The table lists band gap and lattice parameter a for 7 crystals of space group I-4m2 that contain tellurium, calculated at the PBE level with ABINIT.

| crystal | band gap (eV) | a (Å) |
|---|---|---|
| Zn3Te2S | 0.959 | 4.21 |
| ZnCd2Te3 | 0.657 | 4.57 |
| Sc2GeTe2Se2 | 0.422 | 5.81 |
| GeBi2Te2Se2 | 0.000 | 6.09 |
| GeSb2Te2Se2 | 0.000 | 5.97 |
| Cd3Te2S | 0.481 | 4.53 |
| CdHg4Te5 | 0.000 | 4.72 |

In general, the band gap is smaller where the lattice parameter a is larger. Compare ZnCd2Te3 with Cd3Te2S: the lattice parameter a is 4.57 Å against 4.53 Å, while the band gap is 0.657 eV against 0.481 eV, so the band gap of ZnCd2Te3 is larger despite its larger lattice parameter a. The lattice parameters a span 4.21 Å (Zn3Te2S) to 6.09 Å (GeBi2Te2Se2). The 3 crystals that contain selenium have a mean lattice parameter a of 5.96 Å, the others one of 4.51 Å.